### Table of defect formation energy and maximum shift of a host atom for boron interstitials

This entry gives the calculated defect formation energy and maximum shift of a host atom for 12 boron interstitials, obtained with PET-OMat-S in UPET.

```
crystal,crystal structure,defect,defect formation energy (eV),max. shift of a host atom (Å)
TiSi,Pnma,"B interstitial, cell of 33 atoms",1.19,0.2
BP,zinc blende,"B interstitial, cell of 55 atoms",5.28,0.7
Hf2Ta3NbN6,P-6m2,"B interstitial, cell of 49 atoms",3.45,1.6
Hf3TiC4,R-3m,"B interstitial, cell of 33 atoms",2.65,0.4
Au,hcp,"B interstitial, cell of 37 atoms",1.26,0.1
BaRu2P2,I4/mmm,"B interstitial, cell of 26 atoms",1.39,0.1
Hf3Ge2,P4/mbm,"B interstitial, cell of 31 atoms",-0.06,0.4
LaAu,Cmcm,"B interstitial, −0.5% biaxial strain in the (001) plane, cell of 25 atoms",1.22,0.2
BN,Cmc2_1,"B interstitial, +1% biaxial strain in the (11-20) plane, cell of 33 atoms",12.02,0.7
HfZn2,cubic Laves,"B interstitial, cell of 25 atoms",1.41,0.6
NbAl12,Im-3,"B interstitial, cell of 27 atoms",0.60,0.3
Mo3B2,P4/mbm,"B interstitial, cell of 31 atoms",2.47,0.4
```

As a rule, the maximum shift of a host atom is larger where the defect formation energy is higher, with some exceptions. Against the trend, the maximum shift of a host atom of the B interstitial in BaRu2P2 is smaller than that of the B interstitial in Hf3Ge2, 0.1 Å against 0.4 Å, although its defect formation energy is higher, 1.39 eV against −0.06 eV. Among the crystals that contain boron, 3 in number, the defect formation energy averages 6.59 eV. Among the rest it averages 1.46 eV. The defects are neutral, and their energies refer to atoms exchanged with the pure elements.